For 12 crystals that contain sulfur, we calculated the volume per atom and density with MACE-MPA-0+D3(BJ) in MACE, and the results are collected below. The mean atomic mass was worked out from the formula of each crystal, not from the calculations.

```
crystal,volume per atom (Å³),mean atomic mass (u),density (g/cm³)
Bi4Te3S3 (C2/m),30.974,131,7.05
Bi4Sb4TeSe5S6 (Pm),26.505,102,6.38
CaSn3Se3S (Pm-3m),25.889,83,5.33
Be4CdTe4S (Imm2),22.539,69,5.09
TiZnAs2S8 (C2),21.788,43,3.30
Zn2SeS (I2_12_12_1),21.097,60,4.76
Mo2TeSeS2 (P3m1),19.844,77,6.45
WMoSe3S (Cm),19.689,91,7.71
ZrTiS4 (P4/nbm),19.088,45,3.88
MoSeS (R3m),18.648,69,6.14
Na3S2O (P3),18.543,25,2.23
BeS (P-3m1),15.025,21,2.27
```

Broadly speaking, crystals whose density is higher mostly have a higher mean atomic mass too. Comparing Mo2TeSeS2 and Bi4Sb4TeSe5S6 shows an exception. The density is higher for Mo2TeSeS2 (6.45 g/cm³) than for Bi4Sb4TeSe5S6 (6.38 g/cm³). The mean atomic mass, however, is lower for Mo2TeSeS2 (77 u) than for Bi4Sb4TeSe5S6 (102 u).

For reference, density equals mean atomic mass over volume per atom. If the mass is in u and the volume in Å³, the factor 1.6605 converts the result to g/cm³. The mean density is 6.77 g/cm³ for the 3 crystals that contain molybdenum and 4.48 g/cm³ for all the others.